We calculated the minimum direct gaps of 9 crystals that contain titanium with revTPSS, using VASP. The results are listed below. Structure relaxation was done separately, with PBE, before these runs. The mean atomic mass is not a calculated result. It follows directly from the formula.

```
crystal     structure  minimum direct gap (eV)  mean atomic mass (u)
TiGe2O6            C2                      4.3                  32.1
Sr2TiSnO6        Pmm2                      3.1                  43.8
TiGa2O5          C2/c                      2.6                  33.4
CaTiSnPbO6        I-4                      2.6                  51.0
ZrHfTi2O8        Cmm2                      2.5                  41.1
HfTiPb2O6        Amm2                      2.3                  73.7
ZrTiPb2O6        Amm2                      2.3                  64.9
TiSnPb2O6        Amm2                      2.1                  67.7
ZrHfTi2S8        Cmm2                      0.2                  51.8
```

Crystals with a larger minimum direct gap mostly have a lower mean atomic mass. The tendency does not hold for HfTiPb2O6 and ZrHfTi2S8. Although HfTiPb2O6 has a larger minimum direct gap (2.3 eV against 0.2 eV), its mean atomic mass of 73.7 u is higher than the 51.8 u of ZrHfTi2S8. Averaged over the 3 crystals that contain zirconium, the minimum direct gap is 1.7 eV. For the rest it is 2.8 eV.